Maximum atomic spin moments of crystals that contain platinum

For 10 crystals that contain platinum, this entry gives maximum atomic spin moments as obtained from PBEsol calculations in SIESTA. Only the formula is needed for the mean atomic mass, which is therefore not a result of the calculations.

\begin{tabular}{lrrr}
\hline
crystal & structure & max. spin moment of an atom (μB) & mean atomic mass (u) \\
\hline
MnPt & P4/mmm & 3.826 & 125 \\
MnCo5Pt2 & I4/mmm & 2.893 & 92 \\
FeCo3Pt2 & P3m1 & 2.890 & 104 \\
MnFeCoPt & Pmmm & 2.823 & 91 \\
CrFePdPt & Pmm2 & 2.797 & 102 \\
Fe5Co2NiPt2 & P4/mmm & 2.762 & 85 \\
Fe2Co2NiPt & Amm2 & 2.725 & 81 \\
Co2Pd5Pt & Pm & 2.032 & 106 \\
NiPt & R-3m & 0.786 & 127 \\
Mn3Pt & Cu3Au type & 0.636 & 90 \\
\hline
\end{tabular}

The maximum atomic spin moment gives little guide to the mean atomic mass here. In this set the maximum atomic spin moment is largest for MnPt (3.826 μB) and smallest for Mn3Pt (0.636 μB).

As with all calculations of this kind, the results do not show whether each crystal can be made, and some exist only on paper.